# Computed Debye temperature, Poisson's ratio, density and longitudinal speed of sound of crystals that contain silicon

We calculated Debye temperature, Poisson's ratio, density and longitudinal speed of sound for 9 crystals that contain silicon with SevenNet-l3i5 in SevenNet, and the results are collected in the table below.

| crystal | structure | elastic Debye temperature (K) | Poisson's ratio | density (g/cm³) | longitudinal speed of sound (km/s) |
|---|---|---|---|---|---|
| HfSi5N8 | Pm | 552 | 0.3611 | 4.4 | 8.006 |
| SiCO4 | Cc | 622 | 0.1104 | 2.6 | 6.412 |
| ScInSi2O7 | C2 | 574 | 0.3164 | 4.1 | 7.638 |
| Sc2SiSnO7 | Cm | 491 | 0.3199 | 4.0 | 6.778 |
| FeCoNiSi6 | Imm2 | 361 | 0.4195 | 4.9 | 6.710 |
| Mg4SiGe2SnO12 | P1 | 501 | 0.3043 | 4.2 | 6.395 |
| MoSiGe | F222 | 396 | 0.3363 | 7.4 | 5.840 |
| Ti5AlSiC3 | R3m | 640 | 0.2690 | 4.3 | 8.055 |
| ZrHfSiGeO8 | P2 | 549 | 0.3278 | 6.7 | 7.078 |

The highest density in the table belongs to MoSiGe, at 7.4 g/cm³, and the lowest to SiCO4, at 2.6 g/cm³. In most cases a higher density goes along with a higher Poisson's ratio.

Ti5AlSiC3 and Sc2SiSnO7 are a case where it does not hold. Ti5AlSiC3 has 4.3 g/cm³ for density and Sc2SiSnO7 has 4.0 g/cm³, yet the Poisson's ratio of Ti5AlSiC3 is lower, at 0.2690 against 0.3199. Another exception is MoSiGe compared with FeCoNiSi6. MoSiGe has the higher density (7.4 g/cm³ against 4.9 g/cm³), yet its Poisson's ratio of 0.3363 is lower than the 0.4195 of FeCoNiSi6. Taking the 3 crystals that contain germanium as one group, their mean density is 6.1 g/cm³, while the rest of the table averages 4.0 g/cm³.